Table of bulk modulus and volume per atom for crystals of space group P-43m that contain carbon

I calculated the bulk modulus and volume per atom of 13 crystals of space group P-43m that contain carbon with PBEsol in VASP, and the table below lists the results.

| crystal | bulk modulus (GPa) | volume per atom (Å³) |
|---|---|---|
| Si4GeC3 | 162.4 | 12.6 |
| Si5C3 | 165.2 | 12.5 |
| Ti3SiC4 | 179.0 | 12.3 |
| Hf3TaC4 | 185.3 | 15.1 |
| Si3SnC4 | 196.3 | 11.6 |
| TiSi3C4 | 204.2 | 11.0 |
| WSi3C4 | 207.9 | 11.2 |
| Si3GeC4 | 212.4 | 10.7 |
| HfTa3C4 | 220.5 | 14.2 |
| Ge3C5 | 221.5 | 10.1 |
| Si3C5 | 249.6 | 9.1 |
| SnC7 | 283.9 | 8.0 |
| GeC7 | 335.6 | 7.1 |

- Crystals with a larger volume per atom mostly have a lower bulk modulus, though not in every case.
- Compare HfTa3C4 and Si3SnC4. The volume per atom of HfTa3C4 is larger (14.2 Å³ against 11.6 Å³), and still its bulk modulus is higher (220.5 GPa against 196.3 GPa).
- There is one more case of this kind. Although the volume per atom of Hf3TaC4 (15.1 Å³) is larger than that of Si4GeC3 (12.6 Å³), the bulk modulus of Hf3TaC4 is higher, 185.3 GPa compared with 162.4 GPa for Si4GeC3.